**Crystals of three elements: computed densities of states near the Fermi level**

The table lists densities of states near the Fermi level for 6 crystals of three elements, calculated at the WC+SOC level with GPAW. The geometries were relaxed with PBE prior to these calculations. The mean atomic mass is not a calculated result but follows from the formula.

```
crystal	structure	DOS within 0.2 eV of the Fermi level (states/eV per atom)	mean atomic mass (u)
Ti6Sn2B	P-62m	0.671	59
LaRu2Ge2	I4/mmm	0.484	97
LaRu2Si2	I4/mmm	0.447	79
GaInTe2	P4/mmm	0.471	110
NiPdGe2	P2_1/m	0.373	78
Hf6Sn2B	P-62m	0.519	147
```

In this set, mean atomic masses and densities of states near the Fermi level vary without any clear connection. The density of states near the Fermi level of Ti6Sn2B, 0.671 states/eV per atom, is the highest density of states near the Fermi level listed, while that of NiPdGe2, 0.373 states/eV per atom, is the lowest density of states near the Fermi level.